For 15 films that contain phosphorus, the table shows the electron affinity, ionisation energy and minimum direct gap. These were obtained from PBE0@PBE calculations in GPAW. The structures used here come from an earlier relaxation with PBE.

\begin{tabular}{lrrrrr}
\hline
crystal & crystal structure & film & electron affinity (eV) & ionisation energy (eV) & minimum direct gap (eV) \\
\hline
AlPO4(001) & P2\_1 & 9.0 Å & 3.1 & 9.54 & 6.522 \\
LiPS3(110) & C2/m & 22.5 Å & 3.7 & 7.49 & 3.893 \\
GaP(110) & zinc blende & 3.9 Å & 3.1 & 6.42 & 3.525 \\
Al4GaAs2P3(100) & Imm2 & 4.0 Å & 3.1 & 6.61 & 3.523 \\
AgPS3(110) & C2/m & 22.6 Å & 3.5 & 6.83 & 3.465 \\
AlP(11-20) & wurtzite & 7.8 Å & 3.4 & 6.68 & 3.322 \\
AlGa2As2P(11-20) & P3m1 & 4.0 Å & 3.0 & 6.26 & 3.288 \\
Mg2PBr(11-20) & R3m & 12.7 Å & 3.6 & 5.97 & 2.414 \\
In5AsP4(100) & Imm2 & 8.5 Å & 3.6 & 5.88 & 2.286 \\
Ga5AsP4(010) & Cm & 5.9 Å & 4.3 & 6.07 & 2.198 \\
Ga3In2P5(100) & Imm2 & 6.0 Å & 4.2 & 6.11 & 2.141 \\
GaInP2(11-20) & R3m & 6.1 Å & 4.2 & 6.05 & 2.097 \\
AlGa4P5(100) & Imm2 & 5.8 Å & 4.5 & 6.27 & 2.075 \\
Al3Ga2As2P3(100) & Imm2 & 5.9 Å & 4.5 & 6.24 & 1.927 \\
RuP4(010) & P-1 & 13.2 Å & 4.5 & 5.97 & 1.690 \\
\hline
\end{tabular}

Crystals with a larger minimum direct gap mostly have a smaller electron affinity. There are exceptions. The tendency fails for LiPS3(110) and AlGa2As2P(11-20). Of the two, LiPS3(110) has the larger minimum direct gap, with 3.893 eV against 3.288 eV. But the electron affinity of LiPS3(110) is larger: 3.7 eV against 3.0 eV.